The following table contains calculated values of effective electron mass, effective hole mass and band gap for 9 crystals that contain oxygen. The calculations were carried out in VASP with PBEsol. The band gaps obtained here with PBEsol are expected to be smaller than measured ones, as is usually the case.

```
crystal            electron mass (mₑ)  hole mass (mₑ)  band gap (eV)
Ba3Bi2O6 (I4/mmm)                 0.6             0.2           0.33
LiSn2BiO6 (R3)                    1.0             1.7           1.98
HfSiO4 (C2/c)                     0.7             2.1           4.33
LaAl2BiO6 (P-3m1)                 0.5             1.9           2.12
SrGa2O4 (Cc)                      0.4             1.3           2.92
Al2GaBiO6 (Pm)                    3.2             2.5           2.35
HfSi3O8 (P3m1)                    0.7             1.6           4.60
AgNbO3 (R-3c)                     0.4             1.6           1.10
Zn2GeO3 (P3m1)                    0.8             2.3           0.43
```

As a rule, crystals with a larger effective electron mass are seen to have a larger effective hole mass as well, although there are exceptions. An exception to this tendency is formed by Ba3Bi2O6 and AgNbO3. The effective electron mass of Ba3Bi2O6 is larger (0.6 mₑ against 0.4 mₑ), yet its effective hole mass (0.2 mₑ) is smaller than that of AgNbO3 (1.6 mₑ). For Al2GaBiO6, the effective hole mass is largest in the table, at 2.5 mₑ. For Ba3Bi2O6, it is smallest, at 0.2 mₑ.